This table shows the formation energy, shear modulus, elastic constant C11 and elastic constant C33 of 11 crystals of space group I4/mmm. None of the values is measured: all were calculated in SevenNet 0.13.0 with SevenNet-0.

```
crystal	formation energy (eV/atom)	shear modulus (GPa)	C11 (GPa)	C33 (GPa)
FeCo4	0.0184	85	280	237.4
CaLaBi	-0.7444	13	40	62.7
V3Cu2	0.0634	44	270	300.5
Bi2SeO2	-1.0210	24	135	110.7
Sc4AlN5	-1.7576	116	372	317.5
Al6CoNi2	-0.4918	42	187	195.4
Ag5Hg4	0.0581	4	67	72.0
Mg5Cu2O7	-2.0621	62	254	223.0
Pd2Pt3	0.0045	51	307	225.8
Ni2PdPt	-0.0469	58	262	226.2
CaLa2Cu2O6	-2.3322	42	240	200.8
```

Of all the crystals listed, Sc4AlN5 has the highest shear modulus, at 116 GPa. The lowest shear modulus belongs to Ag5Hg4, at 4 GPa. Crystals with a higher shear modulus tend to have a higher elastic constant C11 as well. We should not read too much into this tendency. For Mg5Cu2O7 the shear modulus is 62 GPa and for V3Cu2 it is 44 GPa, so Mg5Cu2O7 has the higher shear modulus. Its elastic constant C11, however, is lower, at 254 GPa against 270 GPa.